For 10 point defects in crystals that contain oxygen, we calculated the maximum gap near the Fermi level and change in volume per atom with r2SCAN+D3(BJ), using GPAW 26.7.0. The results are collected in the table below.

```
crystal  crystal structure                                          defect  max. gap near the Fermi level (eV)  change in volume (%)
AgIO4                I-42m                       S-doped, cell of 24 atoms                                 1.8                  -5.2
PbO                 P4/nmm                                          25% Ag                                 0.8                  -4.2
SnO                 Pmn2_1  25% F, −0.5% biaxial strain in the (010) plane                                 1.2                  -3.0
ZnSn7O8               Pmm2                                         12.5% N                                 0.2                  -2.9
BiIO                P4/nmm                      Sn-doped, cell of 24 atoms                                 0.7                  -1.0
ZrO2             CdI2 type                                         16.7% N                                 2.2                   0.6
SiO2                rutile                                           25% H                                 2.9                  11.2
MgO              rock salt                                           25% F                                 3.8                  12.3
GeO2                rutile                                           25% F                                 0.3                  15.2
Ba2PbO4             I4/mmm                                          25% Cl                                 0.7                  29.2
```

Among these crystals, MgO with 25% F has the largest maximum gap near the Fermi level, 3.8 eV, and ZnSn7O8 with 12.5% N the smallest, 0.2 eV. Sorting the crystals by maximum gap near the Fermi level does not bring any clear order into their changes in volume per atom.